Calculated density of states near the Fermi level, formation energy and mean nearest-neighbour distance of crystals that contain tantalum

For 15 crystals that contain tantalum, the table gives the density of states near the Fermi level, formation energy and mean nearest-neighbour distance as obtained from mBEEF calculations carried out with VASP 6.6.1. Unlike the other columns, the mean atomic mass needs no calculation. It is fixed by the formula alone.

```
crystal	structure	DOS within 0.2 eV of the Fermi level (states/eV per atom)	formation energy (eV/atom)	mean nearest-neighbour distance (Å)	mean atomic mass (u)
TaSn	zinc blende	1.08	1.709	2.6978	149.8
TaC	zinc blende	0.33	-0.095	2.0739	96.5
Ta3W2	I4/mmm	0.82	-0.094	2.7473	182.1
TiTaSi	P-62m	0.72	-0.556	2.5528	85.6
Ta2VC3	P-3m1	0.38	-0.521	2.1595	74.8
Hf3TaN4	P4/mmm	0.28	-1.564	2.2016	96.6
Ta3Mo2	I4/mmm	0.82	-0.178	2.7398	146.9
Ta2Al3Co	R-3m	0.73	-0.400	2.5551	83.6
Ta2P3	P-6m2	0.63	-0.597	2.3487	91.0
TaPd	P4/nmm	0.51	-0.388	2.6730	143.7
Zr2TaSi2	P4/mbm	0.37	-0.806	2.5699	83.9
Ca2TaFeO6	P4/mmm	0.13	-2.795	2.0773	41.3
Ti2Ta3	I4/mmm	1.80	0.106	2.7854	127.7
TaP	WC type	0.15	-0.876	2.5112	106.0
Ba2TaFeO6	P4/mmm	0.16	-2.844	2.1465	60.7
```

As a rule, though not always, a crystal with a higher formation energy also has a higher density of states near the Fermi level. The trend does not hold for TaC and TiTaSi. With -0.095 eV/atom, TaC has the higher formation energy (against -0.556 eV/atom for TiTaSi), but its density of states near the Fermi level is lower: 0.33 states/eV per atom against 0.72 states/eV per atom. Of the crystals listed, TaSn has the highest formation energy, 1.709 eV/atom, and Ba2TaFeO6 the lowest, -2.844 eV/atom.